**Calculated band gaps of crystals of space group R3m**

We calculated the band gaps of 9 crystals of space group R3m. The method was PBE, and the program was Quantum ESPRESSO 7.5. The atomic positions and cells had been relaxed with PBEsol before these runs. The calculations do not give the mean atomic mass. We obtain it from the formula.

```
crystal    band gap (eV)  mean atomic mass (u)
SiC3                1.43                 16.03
Si3Ge               0.52                 39.22
ScZnInO4            1.92                 41.31
Si3Sn               0.15                 50.74
Si3Pb               0.00                 72.86
YAgSeO              0.16                 72.94
Ni2AsI              0.00                 79.80
Al2Ga3Sb5           0.31                 87.19
TaNbC               0.00                 95.29
```

In most cases, a crystal with a larger band gap has a lower mean atomic mass. This is a tendency, not a law. Among the departures from this tendency is Al2Ga3Sb5. Its band gap of 0.31 eV exceeds the 0.00 eV of Si3Pb, whereas its mean atomic mass (87.19 u) is higher than the 72.86 u found for Si3Pb. In the series Si3Ge 0.52 eV, Si3Sn 0.15 eV, Si3Pb 0.00 eV, one element moves down its group. The band gap falls at each step.